## Maximum atomic spin moment and formation energy of crystals of space group I4/mmm

For 18 crystals of space group I4/mmm we calculated the maximum atomic spin moment and formation energy with PBEsol, using VASP, and the results are collected in the following table.

```
crystal        max. spin moment of an atom (μB)  formation energy (eV/atom)
Ba2Fe2H2Se2O                              3.346                     -0.8919
Mn3Al                                     2.458                     -0.1109
Fe2Pd                                     2.717                      0.0490
Sr2IrS2O2                                 0.430                     -1.5999
ThCr2Si2                                  2.180                     -0.4703
FeNi4Pt3                                  3.081                     -0.1105
ThCr2Ge2                                  2.498                     -0.3671
Al3Co4                                    1.262                     -0.2387
FePd4Pt3                                  3.305                     -0.0757
LaMn4Ga8                                  2.301                     -0.2770
Co6W                                      1.635                      0.0875
Ba4TiTa2FeO12                             3.699                     -2.9619
AlFeCoNi                                  2.644                     -0.3237
ErNi2B2C                                  2.543                     -0.5231
Fe3Co5                                    2.493                      0.0455
K3Re2Br10O                                1.099                     -1.0828
Co5Ni4                                    1.637                     -0.0054
ThAl8Fe4                                  1.378                     -0.4175
```

The maximum atomic spin moment spans from 0.430 μB for Sr2IrS2O2 to 3.699 μB for Ba4TiTa2FeO12. Knowing the formation energy of a crystal here tells us little about its maximum atomic spin moment. Averaged over the 8 crystals that contain iron, the maximum atomic spin moment is 2.833 μB. For the rest it is 1.804 μB.